# Computed Young's modulus, elastic constant C12 and lattice parameter a for a set of crystals with the Heusler structure

This data set lists the Young's modulus, elastic constant C12 and lattice parameter a of 10 crystals with the Heusler structure, all calculated with SevenNet-l3i5 in SevenNet.

| crystal | Young's modulus (GPa) | C12 (GPa) | a (Å) |
|---|---|---|---|
| ZrAlCu2 | 78.50 | 120.4 | 6.245 |
| LuYCu2 | 67.57 | 55.2 | 6.866 |
| FeRu2Sn | 135.16 | 210.9 | 6.181 |
| TaFe2W | 81.00 | 222.1 | 6.072 |
| NbAlW2 | 194.88 | 256.7 | 6.390 |
| FeRu2Pb | 102.40 | 136.8 | 6.284 |
| Ta2IrW | 119.36 | 261.4 | 6.426 |
| TiAlRu2 | 132.43 | 137.6 | 6.096 |
| MgNi2Sn | 62.18 | 112.1 | 6.159 |
| NbAgRu2 | 102.41 | 197.9 | 6.354 |

Among the crystals listed, the highest Young's modulus belongs to NbAlW2 (194.88 GPa) and the lowest Young's modulus to MgNi2Sn (62.18 GPa). The Young's moduli and elastic constants C12 in the table broadly rise together, so that a crystal with a higher Young's modulus usually also has a higher elastic constant C12.

Set against TaFe2W, TiAlRu2 breaks the pattern: with 132.43 GPa its Young's modulus is higher than the 81.00 GPa of TaFe2W, but with 137.6 GPa its elastic constant C12 is lower than the 222.1 GPa of TaFe2W. Taken together, the 3 crystals in the table that contain aluminium reach a mean Young's modulus of 135.27 GPa, while the others average 95.73 GPa.